Calculated basal-plane phonon-limited resistivity at 300 K and elastic constant C44 for crystals that contain nickel

Each of the 12 crystals that contain nickel in this table has its basal-plane phonon-limited resistivity at 300 K and elastic constant C44 given, calculated with PBEsol in the unnamed plane-wave code.

\begin{tabular}{lrrr}
\hline
crystal & structure & basal-plane phonon-limited resistivity at 300 K (μΩ cm) & C44 (GPa) \\
\hline
Sr2NiCuP2 & P-6m2 & 13.5 & 42.71 \\
Al4Ni5Cu & P4/mmm & 5.9 & 127.58 \\
NiAuSnSb & P3m1 & 9.9 & 40.06 \\
NbAl5Ni4 & P4/mmm & 11.4 & 125.68 \\
Al3NiRhRu & P4mm & 8.5 & 116.79 \\
TiNi6Si4 & P-6m2 & 62.5 & 99.74 \\
AlNiCu & P3m1 & 8.9 & 58.95 \\
YNi2Si2 & I4/mmm & 21.2 & 89.35 \\
SrNiGe3 & I4mm & 15.8 & 51.22 \\
NiSe & NiAs type & 31.0 & 22.95 \\
InNiAuSn & P3m1 & 6.5 & 52.34 \\
HfNiSi4 & R-3m & 41.7 & 94.64 \\
\hline
\end{tabular}

The basal-plane phonon-limited resistivity at 300 K ranges from 5.9 μΩ cm for Al4Ni5Cu up to 62.5 μΩ cm for TiNi6Si4. No clear link between the elastic constant C44 and the basal-plane phonon-limited resistivity at 300 K shows up in these rows. The 3 crystals that contain silicon have a mean basal-plane phonon-limited resistivity at 300 K of 41.8 μΩ cm. The others average 12.4 μΩ cm.